**Table of density of states near the Fermi level, surface energy and band gap for films that contain sodium**

Table below has 15 films that contain sodium. Columns: density of states near the Fermi level, surface energy and band gap. All values calculated with PBEsol in VASP.

| crystal | crystal structure | film | DOS within 0.2 eV of the Fermi level (states/eV per atom) | surface energy (J/m²) | band gap (eV) |
|---|---|---|---|---|---|
| NaNiSe2(001) | C2/c | 4.9 Å | 0.74 | 0.5 | 0.000 |
| NaMnH4(010) | Cmmm | 10.2 Å | 0.23 | 0.1 | 0.000 |
| NaLiO4(110) | P2/m | 5.1 Å | 1.00 | 0.2 | 0.000 |
| Ba3NaN(11-20) | P6_3/mmc | 16.7 Å | 0.82 | 0.3 | 0.000 |
| Na6ZnGe2(010) | C2/m | 5.2 Å | 0.27 | 0.3 | 0.000 |
| NaMoO2(11-20) | R-3m | 4.2 Å | 0.61 | 1.4 | 0.000 |
| NaMnP(100) | P4/nmm | 9.3 Å | 0.53 | 1.1 | 0.000 |
| NaLaZn2Ag2(010) | Cm | 7.0 Å | 0.64 | 0.9 | 0.000 |
| Na2Li4InSb(10-10) | R-3m | 4.2 Å | 0.30 | 0.5 | 0.000 |
| Na2CdFeAs2(001) | P-4m2 | 14.4 Å | 0.73 | 0.2 | 0.000 |
| NaMnSb(100) | P4/nmm | 6.5 Å | 0.44 | 0.5 | 0.000 |
| Na2MnN2(11-20) | P-3m1 | 7.4 Å | 0.33 | -0.2 | 0.000 |
| NaScCdHg(110) | P4mm | 4.9 Å | 0.98 | 0.7 | 0.000 |
| NaMoSO(11-20) | R3m | 4.6 Å | 0.47 | 0.5 | 0.000 |
| NaBi(110) | P4/mmm | 4.8 Å | 0.33 | 0.3 | 0.000 |

The surface energy of NaMoO2(11-20) is the highest here, 1.4 J/m². That of Na2MnN2(11-20) is the lowest, -0.2 J/m². In this table, surface energy does not track density of states near the Fermi level in any visible way.